This table holds 18 arsenic-doped crystals. The substitution energy and change in volume per atom shown for each were calculated with r2SCAN in VASP.

```
crystal    crystal structure                      defect  substitution energy (eV)  change in volume (%)
Si5Sn                   P3m1  As-doped, cell of 24 atoms                    -0.088                 -2.55
Sb                      R-3m  As-doped, cell of 32 atoms                     0.073                 -0.86
SrPdP               P6_3/mmc  As-doped, cell of 24 atoms                     0.102                  0.97
Si3Sn                  P-4m2  As-doped, cell of 32 atoms                     0.203                 -1.72
Si                      Ia-3  As-doped, cell of 32 atoms                     0.297                  0.09
PdSi                   P2_13  As-doped, cell of 32 atoms                     0.324                  1.18
Ge4Te3Se                  Cm  As-doped, cell of 24 atoms                     0.459                 -3.12
SiGe                    R-3m  As-doped, cell of 32 atoms                     0.547                 -0.09
AlRu               CsCl type  As-doped, cell of 32 atoms                     0.568                  0.03
TaSi2                 P6_222  As-doped, cell of 27 atoms                     0.586                  0.62
Au                       fcc  As-doped, cell of 27 atoms                     0.731                  0.45
Rh3Pb2Se2               R-3m  As-doped, cell of 28 atoms                     0.808                 -1.25
ZrOsP                  P-62m  As-doped, cell of 27 atoms                     0.953                  0.97
InN                 wurtzite  As-doped, cell of 36 atoms                     1.034                  3.50
AlIn5N6                 P3m1  As-doped, cell of 36 atoms                     1.406                  3.67
HgS              zinc blende  As-doped, cell of 54 atoms                     1.540                  0.49
WSi2                  P6_222  As-doped, cell of 27 atoms                     2.005                  1.21
GaAlN2                    Cm  As-doped, cell of 24 atoms                     4.870                  7.32
```

On the whole, change in volume per atom rises with substitution energy in this table, though not in every case. Compare As-doped Rh3Pb2Se2 with As-doped SrPdP: with substitution energy values of 0.808 eV and 0.102 eV, the substitution energy of As-doped Rh3Pb2Se2 is higher. Its change in volume per atom, however, is smaller, at -1.25 % against 0.97 %.

Among the 3 crystals that contain nitrogen, the change in volume per atom averages 4.83 %. The remaining crystals average -0.24 %. Of all entries, As-doped GaAlN2 has the largest change in volume per atom, at 7.32 %, and As-doped Ge4Te3Se the smallest, at -3.12 %.

Each defect is neutral, and its energy counts atoms as exchanged with the pure elements.